**Calculated minimum direct gaps of crystals of two elements**

This table reports calculated minimum direct gaps for 12 crystals of two elements. The calculations were made with r2SCAN in Quantum ESPRESSO 7.5. All structures had first been relaxed using rev-vdW-DF2. I obtained the mean atomic mass from the formula, not from the calculations.

```
crystal    structure  mean atomic mass (u)  minimum direct gap (eV)
BN               R3m                  12.4                     5.40
BN             P-6m2                  12.4                     5.13
BN         rock salt                  12.4                     6.47
SiC              R3m                  20.0                     2.00
SiC      zinc blende                  20.0                     5.06
SiC            P-6m2                  20.0                     2.16
AlN            P-6m2                  20.5                     2.16
AlN         P6_3/mmc                  20.5                     2.98
MoO3            Cmcm                  36.0                     1.22
MoO3          P2_1/m                  36.0                     3.01
SrBr2         rutile                  82.5                     5.00
PtS2       CdI2 type                  86.4                     0.89
```

Among these crystals, the minimum direct gap reaches its maximum of 6.47 eV for BN (rock salt) and its minimum of 0.89 eV for PtS2. A higher mean atomic mass usually goes with a smaller minimum direct gap in this table. Compared with SiC (R3m), SrBr2 has a higher mean atomic mass, 82.5 u against 20.0 u. Its minimum direct gap, however, is larger: 5.00 eV for SrBr2 and 2.00 eV for SiC (R3m).